We calculated the Young's modulus, Debye temperature and volume per atom of 17 crystals that contain tellurium with PET-MAD-S 1.6 in UPET 0.3.1. The table collects the results. The column of mean atomic mass comes from the formula, not from the calculations.

| crystal | structure | mean atomic mass (u) | Young's modulus (GPa) | elastic Debye temperature (K) | volume per atom (Å³) |
|---|---|---|---|---|---|
| FeTe2 | Pnnm | 104 | 177.93 | 361 | 21.18 |
| Zn6TeSe3S2 | Pm | 68 | 77.69 | 287 | 22.55 |
| HgCdTe2 | P3m1 | 142 | 37.08 | 147 | 35.41 |
| Pb4Te2SeS | C2/m | 149 | 56.95 | 176 | 31.55 |
| Ca2TeSe | P4/mmm | 72 | 74.46 | 293 | 29.45 |
| Cd5Te2SeS2 | R3m | 96 | 42.18 | 185 | 29.78 |
| SnPb6Te7 | R-3m | 161 | 51.86 | 165 | 34.80 |
| Sn5PbTe6 | C2/m | 131 | 52.09 | 182 | 33.02 |
| Mg3CdTe4 | P-43m | 87 | 31.17 | 170 | 34.06 |
| AlGa2Cd3Sb3Te3 | Cm | 104 | 52.79 | 203 | 32.03 |
| ZnCd3Te2SeS | Cm | 96 | 45.17 | 191 | 29.28 |
| Be5TeS4 | I-4m2 | 30 | 137.88 | 553 | 15.89 |
| CdCu2SnTe4 | Aem2 | 109 | 40.62 | 171 | 30.45 |
| ReTeS | F-43m | 115 | 105.81 | 257 | 21.32 |
| Pb5Te2S3 | R-3m | 139 | 62.30 | 190 | 29.94 |
| Al2HgTe4 | I-4 | 109 | 44.41 | 185 | 32.91 |
| Al2CuAgTe4 | Ama2 | 92 | 44.15 | 193 | 29.29 |

As a tendency, a higher Debye temperature is found together with a higher Young's modulus. Compared with Al2CuAgTe4, Pb4Te2SeS has the higher Young's modulus (56.95 GPa against 44.15 GPa), yet its Debye temperature is lower, at 176 K against 193 K. SnPb6Te7 is a further exception: its Young's modulus is higher than that of Cd5Te2SeS2 (51.86 GPa vs. 42.18 GPa), yet its Debye temperature is lower than that of Cd5Te2SeS2 (165 K vs. 185 K).